### Calculated work function and mean nearest-neighbour distance of films that contain tungsten

Here 6 films that contain tungsten are compared by their work function and mean nearest-neighbour distance, each value calculated with PBEsol as implemented in VASP.

| crystal | crystal structure | film | work function (eV) | mean nearest-neighbour distance (Å) |
|---|---|---|---|---|
| TaW3Mo2(001) | – | 13 Å, Ta at the surface | 4.9 | 2.69 |
| WMo(001) | – | 13 Å, Mo at the surface | 4.8 | 2.67 |
| NbWSi2As2(100) | – | 8 Å, As at the surface | 4.8 | 2.63 |
| HfNi2Pt2W(100) | – | 8 Å, Pt at the surface | 5.2 | 2.56 |
| NbWO4(010) | Cmmm | 14.1 Å | 5.0 | 1.96 |
| RuWO4(010) | Cmmm | 10.3 Å | 5.2 | 1.94 |

Reading down the column, TaW3Mo2(001) has the largest mean nearest-neighbour distance, 2.69 Å, and RuWO4(010) the smallest, 1.94 Å. Mean nearest-neighbour distance and work function tend to move in opposite directions here, a larger mean nearest-neighbour distance mostly coming with a smaller work function. TaW3Mo2(001) runs against this trend. Its mean nearest-neighbour distance is larger than that of NbWSi2As2(100) (2.69 Å against 2.63 Å), yet its work function is larger (4.9 eV against 4.8 eV).